### Distance to the site's neighbours, maximum gap near the Fermi level and change in volume per atom of point defects in crystals that contain sulfur

What follows is a table of distance to the site's neighbours, maximum gap near the Fermi level and change in volume per atom for 10 point defects in crystals that contain sulfur, computed with PBE+D3(BJ) in VASP 6.6.1.

| crystal | crystal structure | defect | mean distance to neighbours (Å) | max. gap near the Fermi level (eV) | change in volume (%) |
|---|---|---|---|---|---|
| ZrSn2S6 | P-3m1 | Ti-doped, cell of 36 atoms | 2.46 | 0.611 | -1.26 |
| Sb2S3 | R-3m | As-doped, −0.5% biaxial strain in the (0001) plane, cell of 35 atoms | 2.84 | 0.283 | -0.50 |
| Be3CS | P3m1 | 25% Cl, −1.2% biaxial strain in the (0001) plane | 2.17 | 0.497 | 12.58 |
| Mo4SeS7 | P3m1 | In-doped, cell of 48 atoms | 2.61 | 0.416 | 1.23 |
| WMoS4 | Pmma | Nb-doped, cell of 24 atoms | 2.43 | 0.593 | 0.39 |
| Mo4Se5S3 | Pm | 10% As | 2.53 | 0.390 | -1.37 |
| Mo2Se3S | P-3m1 | Nb-doped, cell of 36 atoms | 2.51 | 0.223 | 0.51 |
| BiSbTe2S | R3m | Cd-doped, cell of 35 atoms | 2.91 | 0.231 | -0.94 |
| WMoSe2S2 | P-6m2 | Ta-doped, cell of 24 atoms | 2.55 | 0.325 | 0.70 |
| Ga3InSe2S2 | P3m1 | Sb-doped, cell of 32 atoms | 2.62 | 0.297 | 0.61 |

By and large, the maximum gap near the Fermi level is smaller for crystals whose distance to the site's neighbours is larger. Against the tendency, In-doped Mo4SeS7 and Nb-doped Mo2Se3S stand the other way round in maximum gap near the Fermi level: In-doped Mo4SeS7 has the larger distance to the site's neighbours (2.61 Å vs. 2.51 Å), but a maximum gap near the Fermi level of 0.416 eV, which is larger than 0.223 eV. There is also a mismatch between Ti-doped ZrSn2S6 and Be3CS with 25% Cl. With 2.46 Å, Ti-doped ZrSn2S6 has a larger distance to the site's neighbours than Be3CS with 25% Cl at 2.17 Å, and still the maximum gap near the Fermi level of Ti-doped ZrSn2S6, 0.611 eV, is larger than the 0.497 eV found for Be3CS with 25% Cl. For Nb-doped Mo2Se3S the maximum gap near the Fermi level is 0.223 eV, the smallest in the set, whereas Ti-doped ZrSn2S6 reaches 0.611 eV, the largest. Mo4Se5S3 with 10% As and Nb-doped Mo2Se3S have nearly the same distance to the site's neighbours (2.53 Å and 2.51 Å), yet their maximum gap near the Fermi level differs clearly, 0.390 eV against 0.223 eV.